## Values of mean nearest-neighbour distance, maximum zone-centre phonon frequency without LO shift and minimum optical phonon frequency across crystals that contain gallium

Using CP2K at the PBE level, we calculated the mean nearest-neighbour distance, maximum zone-centre phonon frequency without LO shift and minimum optical phonon frequency of 9 crystals that contain gallium. The table summarizes the results.

\begin{tabular}{lrrr}
\hline
crystal & mean nearest-neighbour distance (Å) & max. phonon at Γ, no LO shift (cm⁻¹) & min. optical phonon at Γ (cm⁻¹) \\
\hline
Ga2InCuO4 (P-6m2) & 2.0096 & 674 & 47.73 \\
ScGa2InO6 (P-3m1) & 2.0093 & 647 & 93.00 \\
La2GaInO6 (R-3) & 2.1118 & 624 & 59.88 \\
GaInAsN (Pmm2) & 2.2155 & 431 & 59.80 \\
AlGaCo2 (P4/mmm) & 2.4839 & 350 & 183.96 \\
GaCd2CuS4 (I-42m) & 2.3977 & 319 & 65.92 \\
Ga2Co (P4/mmm) & 2.5140 & 243 & 110.40 \\
BaCaGa4 (Pmmm) & 2.8341 & 219 & 22.28 \\
TiGa2Ag (P4/mmm) & 2.8216 & 212 & -142.95 \\
\hline
\end{tabular}

Among these crystals, the mean nearest-neighbour distance of BaCaGa4 is largest, at 2.8341 Å. That of ScGa2InO6 is smallest, at 2.0093 Å. In most cases, the maximum zone-centre phonon frequency without LO shift is lower where the mean nearest-neighbour distance is larger. Ga2InCuO4 departs from this trend: its mean nearest-neighbour distance of 2.0096 Å exceeds the 2.0093 Å of ScGa2InO6, yet its maximum zone-centre phonon frequency without LO shift of 674 cm⁻¹ is higher than the 647 cm⁻¹ of ScGa2InO6.

Negative entries in the phonon table denote imaginary frequencies, which indicate that the structure is not stable in this form.